Computed density and mean nearest-neighbour distance for crystals of space group P6_3/mmc

This table brings together 13 crystals of space group P6_3/mmc and their density and mean nearest-neighbour distance. The numbers come from PBE+D3(BJ) calculations run in the unnamed code. We did not calculate the mean atomic mass. It is simply worked out from the chemical formula.

```
crystal,density (g/cm³),mean nearest-neighbour distance (Å),mean atomic mass (u)
WO2,10.362,2.045,71.9
PtSe2,9.667,2.562,117.7
WSe2,9.534,2.534,113.9
MoN,9.250,2.150,55.0
WS2,7.873,2.407,82.7
HfSe2,7.675,2.688,112.1
RuSe2,7.311,2.490,86.3
NbW3S8,7.072,2.412,75.1
ZrTe2,6.503,2.905,115.5
HfS2,6.241,2.560,80.9
SnS2,4.579,2.626,60.9
ZrS2,3.978,2.576,51.8
Na3Sb,2.841,3.069,47.7
```

On the whole, crystals with a higher density have a smaller mean nearest-neighbour distance, though not every pair follows this. PtSe2 goes against this: its density is higher than that of NbW3S8 (9.667 g/cm³ against 7.072 g/cm³), yet its mean nearest-neighbour distance is larger (2.562 Å against 2.412 Å). Comparing HfSe2 with HfS2 gives a further exception. Although HfSe2 has the higher density of the two (7.675 g/cm³ versus 6.241 g/cm³), its mean nearest-neighbour distance is larger: 2.688 Å for HfSe2 and 2.560 Å for HfS2. The series WO2 10.362 g/cm³, WS2 7.873 g/cm³, WSe2 9.534 g/cm³ changes only one element, each time to the next one down the group, but the density goes up at some steps and down at others. The 4 crystals that contain tungsten have a mean density of 8.710 g/cm³. The others average 6.449 g/cm³.